### Table of mean nearest-neighbour distance and surface energy for films with (100) faces

Each of the 10 films with (100) faces below is given with its mean nearest-neighbour distance and surface energy. These were calculated with PET-OMat-S in UPET.

```
crystal       crystal structure    film  mean nearest-neighbour distance (Å)  surface energy (J/m²)
Ni3Cu(100)               I4/mmm   7.1 Å                                 2.45                    2.2
CoPdGe2(100)             Pmn2_1   6.8 Å                                 2.37                    1.3
CrO2(100)              P4_2/mnm   8.8 Å                                 1.87                    1.2
Cu2IN(100)                   C2   7.0 Å                                 1.99                    0.3
Zn3Ge(100)               I4/mmm   6.0 Å                                 2.79                    0.6
TaNO(100)                  C2/m  18.6 Å                                 1.94                    1.0
Mg4ZnPd(100)               C2/m  10.1 Å                                 2.76                    0.7
LiGaS2(100)              Pna2_1   9.8 Å                                 2.26                    0.5
CoSbS(100)               Pmn2_1   5.4 Å                                 2.24                    1.0
CrP(100)                   Pnma   5.3 Å                                 2.33                    2.5
```

Sorting these crystals by surface energy gives no clear order in mean nearest-neighbour distance.